Crystals that contain strontium: density, formation energy and band gap

Here are density, formation energy and band gap for 9 crystals that contain strontium. The calculations used SCAN and were carried out in VASP.

```
crystal,structure,density (g/cm³),formation energy (eV/atom),band gap (eV)
SrGa2Au3,P6/mmm,11.3,-0.59,0.0
SrNiWPbO6,F-43m,8.6,-2.21,2.5
SrHf2PbO6,P4/mmm,9.0,-3.28,3.6
SrGa2Ir3,P6/mmm,13.0,-0.53,0.0
Sr2ZrPbO6,Fm-3m,6.4,-2.75,2.9
Sr3PbO4,Pm-3m,6.4,-2.57,1.7
SrCa3,Cu3Au type,1.9,0.01,0.0
Sr2CaO3,P-3m1,4.6,-3.10,3.8
SrMg2InSn,I4mm,4.5,-0.51,0.0
```

The 5 crystals that contain oxygen have a mean band gap of 2.9 eV. The others have a mean of 0.0 eV. Where the formation energy is higher, the band gap is usually smaller. SrNiWPbO6 and Sr3PbO4 run against this tendency. The formation energy of SrNiWPbO6 is higher, at -2.21 eV/atom against -2.57 eV/atom. Yet its band gap is larger, at 2.5 eV against 1.7 eV.